A table of 11 crystals of space group P-6m2 that contain oxygen is given below, with the volume per atom and density of each. These quantities were computed with r2SCAN, and VASP was used for the calculations.

```
crystal	volume per atom (Å³)	density (g/cm³)
BaSrO2	18.7	5.695
KHgCO3F	14.8	5.113
ZnCd2O3	14.3	6.544
KCdCO3F	14.0	3.904
Sc2InCuO4	13.6	5.054
Y2GaInO6	13.3	5.718
In2CdSiO6	12.8	6.070
Ga2CdSnO6	12.7	6.079
KZnCO3F	12.5	3.495
Mg5HgO6	12.4	4.681
ScAlIn2O6	11.9	5.536
```

For ZnCd2O3, the density is highest in the table, at 6.544 g/cm³. For KZnCO3F, it is lowest, at 3.495 g/cm³. From these values, no clear connection between density and volume per atom can be drawn. To calculate a density, the mean atomic mass (in u) is divided by the volume per atom (in Å³), and the quotient is multiplied by 1.6605. The result is then in g/cm³. The 3 crystals that contain potassium have a mean density of 4.171 g/cm³. For the others, a mean of 5.672 g/cm³ is found.